# Table of calculated maximum atomic spin moments for crystals of two elements

We calculated the maximum atomic spin moments of 14 crystals of two elements using rSCAN as implemented in GPAW, and the results are collected in the following table. The crystal structures used in these calculations had previously been relaxed at the PBEsol level. Unlike the other columns, the mean atomic mass was obtained from the formula rather than from the calculations.

<table>
<tr><th>crystal</th><th>structure</th><th>max. spin moment of an atom (μB)</th><th>mean atomic mass (u)</th></tr>
<tr><td>Co3W</td><td>Cu3Au type</td><td>0.478</td><td>90</td></tr>
<tr><td>CePt</td><td>Cmcm</td><td>0.488</td><td>168</td></tr>
<tr><td>BeCo</td><td>CsCl type</td><td>0.508</td><td>34</td></tr>
<tr><td>Co3Mo</td><td>Cu3Au type</td><td>0.532</td><td>68</td></tr>
<tr><td>CoGe</td><td>R-3m</td><td>0.613</td><td>66</td></tr>
<tr><td>Al7Co</td><td>P-6m2</td><td>0.874</td><td>31</td></tr>
<tr><td>Co3Se4</td><td>C2/m</td><td>1.156</td><td>70</td></tr>
<tr><td>NbCo</td><td>CsCl type</td><td>1.574</td><td>76</td></tr>
<tr><td>CoCu2</td><td>fluorite</td><td>1.882</td><td>62</td></tr>
<tr><td>CoAg</td><td>WC type</td><td>1.962</td><td>83</td></tr>
<tr><td>CoPd</td><td>R-3m</td><td>2.113</td><td>83</td></tr>
<tr><td>CoPd</td><td>WC type</td><td>2.129</td><td>83</td></tr>
<tr><td>MnGe</td><td>P2_13</td><td>2.429</td><td>64</td></tr>
<tr><td>MnAu2</td><td>I4/mmm</td><td>3.939</td><td>150</td></tr>
</table>

Within this table, the maximum atomic spin moment and the mean atomic mass show no clear relation to each other. The maximum atomic spin moment ranges from 0.478 μB for Co3W to 3.939 μB for MnAu2.